Calculations with optB88-vdW in VASP 6.6.1 provide the densities of states near the Fermi level of the 10 crystals that contain niobium shown in the table below. Relaxation of the crystal structures was carried out in advance with PBE+D3(BJ). It should be kept in mind that the mean atomic mass is determined by the formula, not by the calculations.

| crystal | DOS within 0.2 eV of the Fermi level (states/eV per atom) | mean atomic mass (u) |
|---|---|---|
| NbPS4 (P-6m2) | 0.623 | 42.02 |
| NbSbS4 (P-6m2) | 0.654 | 57.15 |
| NbAsS4 (P-6m2) | 0.684 | 49.34 |
| NbWSe2S2 (P-6m2) | 0.503 | 83.13 |
| Nb2CS2 (P-3m1) | 0.271 | 52.39 |
| NbMoSe2S2 (P3m1) | 0.477 | 68.49 |
| NbFeS4 (P-6m2) | 0.696 | 46.17 |
| ScNbS4 (P-6m2) | 0.633 | 44.35 |
| TaNbSeS3 (P3m1) | 0.849 | 74.83 |
| NbWTe2S2 (P3m1) | 0.639 | 99.34 |

The density of states near the Fermi level is highest for TaNbSeS3, at 0.849 states/eV per atom, and lowest for Nb2CS2, at 0.271 states/eV per atom. Comparing the mean atomic mass with the density of states near the Fermi level across the table reveals no consistent pattern.